**Calculated maximum atomic spin moment and band gap on the k-point mesh of crystals of space group C2**

This entry covers 10 crystals of space group C2. Their maximum atomic spin moment and band gap on the k-point mesh were calculated with r2SCAN, using VASP. PBE+U was used for the preceding structure relaxation. Zero stands for any gap under 0.1 eV.

| crystal | max. spin moment of an atom (μB) | gap on the k-point mesh (eV) |
|---|---|---|
| Ga2FeP3O12 | 4.12 | 2.30 |
| Sr7MnNi2O12 | 3.69 | 0.00 |
| Fe5PO8 | 3.69 | 0.00 |
| LiCoAs2O7 | 3.09 | 0.95 |
| BaCo2B2O7 | 2.88 | 0.84 |
| SrCrCoF7 | 2.86 | 1.85 |
| Ba2LaCr3O9 | 2.64 | 0.00 |
| Ni2Pb3O8 | 1.63 | 0.00 |
| CaV2F10 | 0.96 | 0.90 |
| Sr8VGe2O14 | 0.94 | 0.79 |

These data show no clear trend of band gap on the k-point mesh with maximum atomic spin moment. Ga2FeP3O12 has the largest maximum atomic spin moment in the table, at 4.12 μB. Sr8VGe2O14 has the smallest, at 0.94 μB.